This table gives the mean nearest-neighbour distance and surface energy of 6 films with (100) faces that contain germanium, as obtained from LDA calculations carried out in Quantum ESPRESSO 7.5.

```
crystal         crystal structure   film  mean nearest-neighbour distance (Å)  surface energy (J/m²)
SiGeO4(100)                Pmn2_1  4.1 Å                                1.678                    2.7
TiNiGe(100)                  Pnma  6.1 Å                                2.323                    2.6
Pt2SiGe(100)               Pmn2_1  7.2 Å                                2.387                    1.7
PtIrGe2(100)               Pmn2_1  9.1 Å                                2.429                    1.9
CaZnBeGe2(100)             P4/nmm  6.1 Å                                2.480                    1.1
BaZrGe2(100)               Pmn2_1  5.8 Å                                2.751                    0.8
```

In most cases, a higher surface energy goes together with a smaller mean nearest-neighbour distance. The trend does not hold for PtIrGe2(100) and Pt2SiGe(100). Although PtIrGe2(100) has the higher surface energy of the two (1.9 J/m² against 1.7 J/m²), its mean nearest-neighbour distance is larger than that of Pt2SiGe(100) (2.429 Å against 2.387 Å). The mean nearest-neighbour distance is largest for BaZrGe2(100) (2.751 Å) and smallest for SiGeO4(100) (1.678 Å).